Computed substitution energy and maximum gap near the Fermi level for germanium-doped crystals that contain sulfur

The table lists the substitution energy and maximum gap near the Fermi level of 10 germanium-doped crystals that contain sulfur, all calculated with r2SCAN in VASP 6.6.1.

```
crystal     crystal structure                      defect  substitution energy (eV)  max. gap near the Fermi level (eV)
Ga2TeS2                I4_1md  Ge-doped, cell of 30 atoms                     2.024                                 0.8
BiAs2S4                    P1  Ge-doped, cell of 28 atoms                     0.649                                 0.6
ZnAg2SnS4                 I-4  Ge-doped, cell of 32 atoms                     0.146                                 1.1
Ga2Ag2TeS3                 C2  Ge-doped, cell of 32 atoms                     2.014                                 0.7
Cu2ZnSnS4                 I-4  Ge-doped, cell of 32 atoms                     2.563                                 0.3
CdS                  wurtzite  Ge-doped, cell of 36 atoms                     1.967                                 1.0
KInP2S7                    C2  Ge-doped, cell of 33 atoms                     1.108                                 2.4
BPS4                      I-4  Ge-doped, cell of 30 atoms                     1.752                                 1.9
Al2CdS4                   I-4  Ge-doped, cell of 35 atoms                     3.448                                 2.0
BeAg2SiS4                 I-4  Ge-doped, cell of 40 atoms                     1.043                                 2.4
```

Between the maximum gap near the Fermi level and the substitution energy, no clear relation can be seen in these results. The defects are neutral, and their energies are for atoms exchanged with the pure elements.